Lattice parameter a and density calculated for crystals of space group R3c that contain oxygen

Using SevenNet 0.13.0, we computed the lattice parameter a and density of 13 crystals of space group R3c that contain oxygen at the SevenNet-l3i5+D3(BJ) level. The results are listed in the table.

```
crystal  a (Å)  density (g/cm³)
MgSiO3    4.85              4.0
AlGaO3    4.91              5.2
ZnGeO3    5.07              6.3
ScAlO3    5.08              4.1
LiNbO3    5.16              4.6
AlInO3    5.17              6.1
ScGaO3    5.20              5.0
GaInO3    5.30              6.8
ZrZnO3    5.35              5.7
AlBiO3    5.37              8.6
ScInO3    5.44              5.6
GaBiO3    5.54              8.9
LaBiO3    6.25              7.8
```

For the majority of entries, a crystal whose density is higher than that of another also has a larger lattice parameter a. For ZnGeO3 and ScGaO3 the trend is reversed: ZnGeO3 has the higher density of the two (6.3 g/cm³ against 5.0 g/cm³), while its lattice parameter a is smaller (5.07 Å against 5.20 Å). A similar inversion also appears for GaInO3 relative to ScInO3: its density is higher (6.8 g/cm³ against 5.6 g/cm³), while its lattice parameter a of 5.30 Å is smaller than the value of 5.44 Å obtained for ScInO3. The lattice parameter a ranges from 4.85 Å for MgSiO3 to 6.25 Å for LaBiO3. Each step down the group in the series ScAlO3 5.08 Å, ScGaO3 5.20 Å, ScInO3 5.44 Å is accompanied by an increase in the lattice parameter a. For the 3 crystals that contain bismuth, we obtain a mean lattice parameter a of 5.72 Å, while the rest average 5.15 Å.